### Computed densities of states near the Fermi level for a set of crystals that contain tin

The table below lists the densities of states near the Fermi level of 12 crystals that contain tin, calculated with HSE06 in the unnamed plane-wave code. Structural relaxation had been carried out beforehand using PBEsol. The mean atomic mass was obtained from the formula and not from the calculations.

| crystal | structure | mean atomic mass (u) | DOS within 0.2 eV of the Fermi level (states/eV per atom) |
|---|---|---|---|
| Au5Sn | C2 | 183.9 | 0.22 |
| AuSn2 | R-3m | 144.8 | 0.38 |
| In5Sn | R32 | 115.5 | 0.44 |
| In5Sn | C2 | 115.5 | 0.40 |
| AgSn2 | R-3m | 115.1 | 0.49 |
| Ag5Sn | C2 | 109.7 | 0.24 |
| Cu5Sn | C2 | 72.7 | 0.22 |
| Fe3Sn | P6_3/mmc | 71.6 | 0.28 |
| Mn3Ge2Sn | P6/mmm | 71.5 | 0.41 |
| Mn3Sn | P6_3/mmc | 70.9 | 0.41 |
| Sn4S5 | I4/m | 70.6 | 0.32 |
| Sc2CoSn | P4/mmm | 66.9 | 0.34 |

We find no systematic dependence of the density of states near the Fermi level on the mean atomic mass among these crystals. Although Cu5Sn and Mn3Ge2Sn have nearly the same mean atomic mass (72.7 u and 71.5 u), their density of states near the Fermi level differs markedly (0.22 states/eV per atom and 0.41 states/eV per atom). Down the group, the density of states near the Fermi level does not change monotonically: Cu5Sn 0.22 states/eV per atom, Ag5Sn 0.24 states/eV per atom, Au5Sn 0.22 states/eV per atom.